## Minimum direct gap, density, effective hole mass and formation energy of crystals that contain hydrogen

Calculated with PBE+D3(BJ) in VASP: minimum direct gap, density, effective hole mass and formation energy for 13 crystals that contain hydrogen.

| crystal | structure | minimum direct gap (eV) | density (g/cm³) | hole mass (mₑ) | formation energy (eV/atom) |
|---|---|---|---|---|---|
| Ga3P3H2 | R3m | 1.5 | 3.661 | 0.3 | -0.208 |
| NaLiH2 | P4/mmm | 4.0 | 1.257 | 0.7 | -0.305 |
| BaCaH4 | P-6m2 | 2.4 | 3.572 | 0.3 | -0.478 |
| AgAsH4O4 | P2/m | 1.4 | 4.180 | 1.4 | -0.720 |
| CuPH2O2 | C2/m | 1.2 | 3.116 | 4.1 | -0.723 |
| AgPH2O2 | C2/m | 2.6 | 3.619 | 1.2 | -0.745 |
| AgSbH4O4 | P2/m | 1.2 | 4.561 | 1.6 | -0.807 |
| H2O | I4_1/amd | 5.6 | 1.601 | 3.5 | -1.047 |
| LiInH2F2 | R3m | 2.8 | 4.050 | 0.9 | -1.218 |
| TiSb2H2O6 | P-3m1 | 2.3 | 4.039 | 2.4 | -1.219 |
| LiPH2O2 | C2/m | 5.2 | 1.659 | 3.4 | -1.413 |
| LiHO | P4/nmm | 4.4 | 1.592 | 1.8 | -1.624 |
| CaMgH4O4 | C2/m | 4.1 | 2.372 | 1.4 | -1.861 |

Density tends to be lower where minimum direct gap is larger. One exception: the minimum direct gap of LiInH2F2 is larger than that of CuPH2O2, 2.8 eV against 1.2 eV, yet its density, 4.050 g/cm³, is higher than 3.116 g/cm³. Crystals that contain lithium (4 of them) average 4.1 eV in minimum direct gap. The others average 2.5 eV.